### Point defects in crystals that contain arsenic: maximum gap near the Fermi level and substitution energy

Below you will find 6 point defects in crystals that contain arsenic. Their maximum gap near the Fermi level and substitution energy were computed with PBEsol in the unnamed code.

| crystal | crystal structure | defect | max. gap near the Fermi level (eV) | substitution energy (eV) |
|---|---|---|---|---|
| Al4As3P | Amm2 | Hg-doped, cell of 64 atoms | 1.13 | 1.928 |
| CdSiAs2 | I-42d | Ga-doped, cell of 40 atoms | 0.45 | 0.600 |
| MgSnAsP | I2_12_12_1 | In-doped, cell of 40 atoms | 0.70 | 1.302 |
| Mg2AsI | P3m1 | Li-doped, −0.75% biaxial strain in the (0001) plane, cell of 36 atoms | 0.73 | 0.944 |
| Ba3AlAs3 | Cmce | K-doped, cell of 28 atoms | 0.74 | 1.910 |
| BAs | – | Ge-doped, sheet, cell of 32 atoms | 0.55 | 1.081 |

- Crystals with a larger maximum gap near the Fermi level tend to have a higher substitution energy as well, though not in every case.
- Compare Li-doped Mg2AsI with In-doped MgSnAsP: Li-doped Mg2AsI has a larger maximum gap near the Fermi level (0.73 eV versus 0.70 eV), and still its substitution energy of 0.944 eV is lower than the 1.302 eV of In-doped MgSnAsP.
- Among these crystals, Hg-doped Al4As3P has the highest substitution energy (1.928 eV) and Ga-doped CdSiAs2 the lowest (0.600 eV).
- Li-doped Mg2AsI and K-doped Ba3AlAs3 almost match in maximum gap near the Fermi level, at 0.73 eV and 0.74 eV, but differ clearly in substitution energy, at 0.944 eV and 1.910 eV.

We consider neutral defects only, with energies for atoms exchanged with the pure elements.